A look at formation energy, mean nearest-neighbour distance and density in crystals of space group Cmmm

Here are 18 crystals of space group Cmmm, with their formation energy, mean nearest-neighbour distance and density as calculated with PBEsol using VASP.

```
crystal	formation energy (eV/atom)	mean nearest-neighbour distance (Å)	density (g/cm³)
ZrHfTi6Si8	-0.59	2.6228	5.436
Y3AlN4	-1.54	2.3018	5.582
WMoO6	-2.07	1.8980	5.205
HfSiGeSnO8	-2.40	1.8670	6.973
Mg3ZnO4	-2.47	2.1012	4.450
ZnCd3S4	-0.53	2.5394	5.796
TiSO	-2.11	2.0951	3.802
Al4NiCuIr2	-0.70	2.5281	9.922
FeMo	0.10	2.5747	9.582
VSeO	-1.45	2.0993	5.795
Pb4TeSeS2	-0.46	3.0183	8.040
ZrTiS4	-1.33	2.4264	3.555
Ba3MgSi8	-0.20	2.6582	3.909
Al4NiAgIr2	-0.63	2.5680	10.085
GaFeCo2	-0.20	2.4234	8.988
FeCo3	0.03	2.4622	9.136
ThLaPt4Si4	-1.08	2.5822	11.835
Ni3Pd	0.06	2.5318	10.136
```

Where the formation energy is higher, the mean nearest-neighbour distance is mostly larger too. The tendency has exceptions, among them GaFeCo2 and ThLaPt4Si4. Although the formation energy of GaFeCo2 is higher, at -0.20 eV/atom against -1.08 eV/atom, its mean nearest-neighbour distance is smaller: 2.4234 Å against 2.5822 Å.